# Crystals of space group P2_1/m that contain carbon: calculated density, volume per atom and band gap

For 7 crystals of space group P2_1/m that contain carbon, the density, volume per atom and band gap were calculated in GPAW at the PBEsol level and are listed below.

```
crystal     density (g/cm³)  volume per atom (Å³)  band gap (eV)
Ta3VC4                12.70                 10.49            0.0
Ag2CO3                 6.19                 12.33            0.4
BaCSNCl                3.38                 22.65            3.9
Na3MnAsCO7             3.28                 12.56            1.0
NbVC                   7.01                 12.30            0.0
Ge3C                   5.53                 17.25            0.0
Hf2VC3                11.03                 11.14            0.0
```

Where volume per atom is larger, density is usually lower. Compare BaCSNCl with Na3MnAsCO7. The volume per atom of BaCSNCl is larger (22.65 Å³ against 12.56 Å³), yet its density (3.38 g/cm³) is higher than that of Na3MnAsCO7 (3.28 g/cm³). Compared with Na3MnAsCO7, BaCSNCl has a larger volume per atom, yet it is denser. Its heavier atoms, 46 u on average against 25 u, account for this. For the 3 entries that contain vanadium, the mean volume per atom comes to 11.31 Å³. For the rest it is 16.20 Å³. At the top of the volume per atom range sits BaCSNCl with 22.65 Å³. At the bottom is Ta3VC4 with 10.49 Å³.